The table below gives the band gap and mean nearest-neighbour distance of 6 films with (010) faces that contain oxygen, all calculated with revPBE in SIESTA.

| crystal | crystal structure | film | band gap (eV) | mean nearest-neighbour distance (Å) |
|---|---|---|---|---|
| Ti3Sn3S2O10(010) | – | 10 Å, S at the surface | 0.00 | 2.0556 |
| Ti3Sn3Se2O10(010) | – | 10 Å, Se at the surface | 0.00 | 2.0723 |
| TcO2(010) | P2_1/c | 7.1 Å | 0.00 | 1.9370 |
| Ta2O5(010) | Pmmn | 19.7 Å | 1.10 | 1.9170 |
| TiSnO4(010) | – | 10 Å, O at the surface | 1.36 | 1.9921 |
| TiO2(010) | Pnma | 5.6 Å | 3.35 | 1.8279 |

Crystals with a larger band gap mostly have a smaller mean nearest-neighbour distance, though not without exceptions. Compare TiSnO4(010) with TcO2(010): band gap 1.36 eV against 0.00 eV, mean nearest-neighbour distance 1.9921 Å against 1.9370 Å. The band gap of TiSnO4(010) is larger, and still its mean nearest-neighbour distance is larger.